**On the Debye temperature and mean nearest-neighbour distance of crystals that contain tin**

This table holds calculated Debye temperature and mean nearest-neighbour distance for 8 crystals that contain tin, obtained with MACE-MPA-0 in MACE 0.3.16.

| crystal | structure | elastic Debye temperature (K) | mean nearest-neighbour distance (Å) |
|---|---|---|---|
| Cu2GeSnO6 | R3 | 427 | 1.9763 |
| Si6SnC | Pm | 440 | 2.1726 |
| Hf4Si2GeSnO16 | P-4m2 | 471 | 1.8097 |
| Mn2NiSnO6 | R3 | 522 | 1.9965 |
| Y4Hf2TiSnO14 | C2/m | 553 | 2.0923 |
| SrSc2SnO6 | R3 | 500 | 2.1149 |
| MnSnSbN | P3m1 | 141 | 2.2055 |
| Mg2GeSnO6 | Cm | 481 | 1.8863 |

Across the table, the mean nearest-neighbour distance gave no clear indication of the Debye temperature. Of all entries, the mean nearest-neighbour distance was largest for MnSnSbN (2.2055 Å) and smallest for Hf4Si2GeSnO16 (1.8097 Å). The calculations gave no answer on whether each of these crystals can be made. Some have been described only on paper.